Below are mean nearest-neighbour distances for 9 crystals of space group Pm. The values come from PBEsol calculations run in VASP 6.6.1. Mean atomic masses come from the formulas, not from the calculations.

| crystal | mean nearest-neighbour distance (Å) | mean atomic mass (u) |
|---|---|---|
| AlGa5Sb6 | 2.65 | 92.18 |
| BaCaZr2O6 | 2.15 | 45.59 |
| SiGe5Sb8 | 2.66 | 97.52 |
| CuAg4AuSn4 | 2.76 | 116.68 |
| K2GeSnCl6 | 2.59 | 48.22 |
| InNi3Cu3Bi | 2.55 | 86.31 |
| Zn2Hg2TeSe3 | 2.54 | 112.06 |
| Pb8Se5S3 | 2.97 | 134.29 |
| AlIn2BN4 | 1.79 | 40.43 |

The mean nearest-neighbour distance ranges from 1.79 Å for AlIn2BN4 to 2.97 Å for Pb8Se5S3. Sorting by mean atomic mass brings out a trend. A higher mean atomic mass generally means a larger mean nearest-neighbour distance. Zn2Hg2TeSe3 and AlGa5Sb6 go against this. Zn2Hg2TeSe3 has the higher mean atomic mass (112.06 u against 92.18 u), yet its mean nearest-neighbour distance is smaller: 2.54 Å against 2.65 Å.